**Table: outward shift of the neighbours and maximum gap near the Fermi level for scandium vacancies**

Here I collect 9 scandium vacancies together with their outward shift of the neighbours and maximum gap near the Fermi level. All values come from my own PBE calculations in VASP.

| crystal | crystal structure | defect | mean outward shift of neighbours (Å) | max. gap near the Fermi level (eV) |
|---|---|---|---|---|
| ScPtSb | half-Heusler | Sc vacancy, cell of 23 atoms | 0.07 | 0.7 |
| ScAl3N4 | Pmm2 | Sc vacancy, cell of 31 atoms | 0.15 | 1.9 |
| Sc2AlN3 | Immm | Sc vacancy, cell of 29 atoms | 0.12 | 1.1 |
| Sc3AlN4 | C2/m | Sc vacancy (site 2 of 2), cell of 31 atoms | 0.14 | 0.8 |
| Sc2AlBiO6 | R3 | Sc vacancy (site 1 of 2), cell of 39 atoms | 0.18 | 1.8 |
| ScInO3 | R32 | Sc vacancy, cell of 39 atoms | 0.23 | 2.7 |
| YSc3O6 | R3 | Sc vacancy (site 3 of 3), cell of 39 atoms | 0.24 | 3.8 |
| ScN | rock salt | Sc vacancy, cell of 31 atoms | 0.13 | 0.4 |
| Sc2InN3 | C2/m | Sc vacancy (site 2 of 3), cell of 23 atoms | 0.15 | 1.6 |

Where the maximum gap near the Fermi level is larger, the outward shift of the neighbours is mostly larger as well. I would point to the Sc vacancy in ScPtSb and the Sc vacancy in ScN as a case that goes against this. Although the Sc vacancy in ScPtSb has the larger maximum gap near the Fermi level (0.7 eV, compared with 0.4 eV), its outward shift of the neighbours (0.07 Å) is smaller than that of the Sc vacancy in ScN (0.13 Å). Among the 3 crystals that contain oxygen, the maximum gap near the Fermi level averages 2.8 eV. Among the others it averages 1.1 eV.